In this exercise we work with 10 crystals of space group P6_3mc, whose mean nearest-neighbour distance and elastic constant C13 were computed at the MACE-MPA-0 level in MACE 0.3.16.

```
crystal,mean nearest-neighbour distance (Å),C13 (GPa)
Ti2AlN3,1.938,159.1
MoC,2.016,132.0
ZrSiC2,1.970,113.4
Zn2CuO3,1.982,95.3
AlInCO,2.008,93.6
MgZn2O3,1.997,91.0
Zn2CdO3,2.028,85.6
Mg2HgS3,2.489,36.0
ZnHg3S4,2.447,33.8
MgZnSe2,2.520,30.9
```

If the rows are compared pairwise, the one with the larger mean nearest-neighbour distance usually has the lower elastic constant C13. Compare MoC with Zn2CuO3. With 2.016 Å against 1.982 Å, MoC has the larger mean nearest-neighbour distance, and still its elastic constant C13 is higher: 132.0 GPa against 95.3 GPa. At the top of the range stands Ti2AlN3, with an elastic constant C13 of 159.1 GPa. At the bottom stands MgZnSe2, with 30.9 GPa.